For this entry we calculated the transverse speed of sound, shear modulus, elastic constant C11 and mean nearest-neighbour distance of 10 crystals of space group I-42m that contain oxygen, using PET-OMat-S as implemented in UPET.

\begin{tabular}{lrrrr}
\hline
crystal & transverse speed of sound (km/s) & shear modulus (GPa) & C11 (GPa) & mean nearest-neighbour distance (Å) \\
\hline
Be3CoO4 & 5.05 & 97.3 & 262.6 & 1.709 \\
CaBe3O4 & 3.69 & 41.2 & 256.0 & 1.753 \\
Mg3BeO4 & 5.01 & 70.8 & 197.5 & 1.815 \\
BeCd3O4 & 2.27 & 32.0 & 141.2 & 1.891 \\
AlCd2AgO4 & 1.98 & 23.0 & 127.4 & 1.974 \\
BeHg3O4 & 1.36 & 17.8 & 122.6 & 1.910 \\
Li3PO4 & 4.21 & 43.1 & 121.1 & 1.718 \\
Li3VO4 & 3.88 & 38.7 & 99.8 & 1.838 \\
Li3NbO4 & 3.29 & 33.7 & 86.8 & 1.929 \\
Na3BiO4 & 2.00 & 15.9 & 51.4 & 2.156 \\
\hline
\end{tabular}

Of all the entries, Be3CoO4 has the highest shear modulus, at 97.3 GPa, and Na3BiO4 has the lowest, at 15.9 GPa. The transverse speed of sound and the shear modulus mostly rise together here, with a few crystals out of step. An exception to watch for is Li3VO4. Its transverse speed of sound of 3.88 km/s is above the 3.69 km/s of CaBe3O4, and still its shear modulus (38.7 GPa) is lower than that of CaBe3O4 (41.2 GPa).